**Crystals of space group P6_3mc that contain selenium: calculated lattice parameter a and effective hole mass**

Listed below are the lattice parameter a and effective hole mass of 10 crystals of space group P6_3mc that contain selenium. All values were calculated at the r2SCAN+D3(BJ) level, with VASP used throughout.

```
crystal  a (Å)  hole mass (mₑ)
WTeSe     3.41            0.93
SnSeS     3.74            0.76
WSeS      3.23            0.71
Al2TeSe   3.91            0.44
Ga2SeS    3.67            0.40
GaInSeS   3.80            0.33
GaSe      3.75            0.31
In2SeS    3.95            0.30
Ga2TeSe   3.92            0.28
In2TeSe   4.17            0.18
```

The effective hole mass ranges from 0.18 mₑ for In2TeSe to 0.93 mₑ for WTeSe. Where the effective hole mass is larger, the lattice parameter a is mostly smaller. A departure from this tendency is seen for Al2TeSe and GaSe. Although the effective hole mass of Al2TeSe (0.44 mₑ) is larger than that of GaSe (0.31 mₑ), its lattice parameter a is larger, at 3.91 Å against 3.75 Å. A continuous decrease of the effective hole mass is found in the series Al2TeSe 0.44 mₑ, Ga2TeSe 0.28 mₑ, In2TeSe 0.18 mₑ, where one element is successively replaced by the one below it in the same group.